Table of Debye temperature, minimum direct gap and volume per atom for crystals that contain lead

Using VASP with r2SCAN, Debye temperature, minimum direct gap and volume per atom were calculated for 13 crystals that contain lead. The table gives the results.

```
crystal           structure  elastic Debye temperature (K)  minimum direct gap (eV)  volume per atom (Å³)
HfPbO3     cubic perovskite                          422.3                     2.93                  13.9
Pb4TeSe3              Pm-3m                          198.9                     0.52                  31.0
NbAlPb2O6             Fm-3m                          489.0                     3.19                  12.1
CsPbI3                 Pnma                          102.0                     2.92                  46.6
CsPbI3                 Cmcm                          104.0                     2.80                  47.0
Si2PbC3              P6_3mc                          614.3                     1.31                  12.8
PbTiO3     cubic perovskite                          517.4                     1.94                  12.1
Pb4TeSe2S              Pmmm                          202.8                     0.42                  29.9
Pb4TeSe3               Cmmm                          198.2                     0.55                  30.8
Pb4SeS3                Pmmm                          222.7                     0.64                  27.4
PbAs2O6               P-31m                          439.7                     3.32                  12.7
Pb2TeS               P4/mmm                          203.3                     0.31                  31.1
SnPb3Te4              Pm-3m                          191.7                     0.29                  34.3
```

The Debye temperature ranges from 102.0 K for CsPbI3 (Pnma) to 614.3 K for Si2PbC3. A higher Debye temperature tends to come with a smaller volume per atom in this set. Si2PbC3 and NbAlPb2O6 go against this: Si2PbC3 has the higher Debye temperature (614.3 K against 489.0 K), yet its volume per atom is larger, 12.8 Å³ against 12.1 Å³. Splitting the table, the 4 crystals that contain oxygen give a mean Debye temperature of 467.1 K, and the remaining ones 226.4 K.